## Calculated band gaps of crystals that contain sulfur

For 10 crystals that contain sulfur, the band gaps were calculated with SCAN using GPAW, and the values are given below. Prior to these calculations, all structures were relaxed with PBE. Unlike the other columns, the mean atomic mass follows directly from the formula.

| crystal | structure | band gap (eV) | mean atomic mass (u) |
|---|---|---|---|
| Pb2SeS | R-3m | 0.7 | 131.4 |
| In6CS | P-6m2 | 0.0 | 91.6 |
| Na2Bi2SeS3 | Imm2 | 0.7 | 79.9 |
| Sc3CuTe2S3 | P-62m | 1.1 | 61.1 |
| Mg3Zn2CdSe3S3 | Cm | 2.1 | 54.1 |
| MgZnSeS | R3m | 2.1 | 50.2 |
| ZnS | zinc blende | 2.5 | 48.7 |
| Al2SeS | Pmn2_1 | 2.0 | 41.2 |
| NaLiSeS | P3m1 | 1.0 | 35.2 |
| BeS | wurtzite | 4.1 | 20.5 |

A tendency is seen for the mean atomic mass to fall as the band gap rises: a larger band gap mostly goes with a lower mean atomic mass. This tendency is not followed by Mg3Zn2CdSe3S3 and NaLiSeS. Although Mg3Zn2CdSe3S3 has the larger band gap (2.1 eV, compared with 1.0 eV for NaLiSeS), its mean atomic mass of 54.1 u is higher than the 35.2 u of NaLiSeS. The largest band gap in the table is found for BeS (4.1 eV), the smallest for In6CS (0.0 eV).